The table below lists the minimum optical phonon frequency and refractive index of 9 crystals of two elements, calculated at the PBEsol level with Quantum ESPRESSO 7.5.

```
crystal,structure,min. optical phonon at Γ (cm⁻¹),long-wavelength refractive index
GeC5,P3m1,224.31,2.71
PtP2,Pa-3,125.85,4.31
ZrO2,Pca2_1,124.08,2.35
La2O3,P-3m1,104.56,2.20
BaS,NiAs type,49.43,2.24
CdS2,Pa-3,45.77,2.86
SiO2,Ama2,31.43,1.49
RbBr,P6_3/mmc,31.40,1.48
GeO2,P6_322,-95.17,1.63
```

The highest minimum optical phonon frequency in the table is found for GeC5, at 224.31 cm⁻¹, and the lowest for GeO2, at -95.17 cm⁻¹. A higher refractive index is mostly found in crystals whose minimum optical phonon frequency is also higher. Not all pairs follow the trend. For ZrO2, the minimum optical phonon frequency is higher than for CdS2 (124.08 cm⁻¹ against 45.77 cm⁻¹), while the refractive index of ZrO2 (2.35) is lower than that of CdS2 (2.86). Although PtP2 and ZrO2 have nearly the same minimum optical phonon frequency (125.85 cm⁻¹ and 124.08 cm⁻¹), their refractive indices differ clearly, at 4.31 and 2.35. The table gives phonon frequencies, and any entry with a negative sign should be read as an imaginary frequency. Such a frequency shows that the structure, as given, is not stable.